# Results for crystals of space group Pm-3m that contain oxygen: density and lattice parameter a

This table holds calculated density and lattice parameter a for 9 crystals of space group Pm-3m that contain oxygen. The calculations used LDA and were run in SIESTA 5.4.2. Unlike the other columns, the mean atomic mass follows directly from the formula.

```
crystal	mean atomic mass (u)	density (g/cm³)	a (Å)
Ba3PbO	127	6.83	5.364
Ba3SrO4	70	6.07	5.363
Cd4SO3	66	7.86	4.820
Ba3MgO4	63	5.63	5.286
BaSr3O4	58	5.56	5.176
Sr4SO3	54	4.67	5.349
Ca4Se3O	52	3.89	5.608
Li3ClO	14	2.18	3.804
Li8S3O	14	1.80	5.370
```

The density does not follow the lattice parameter a in any clear way in these data.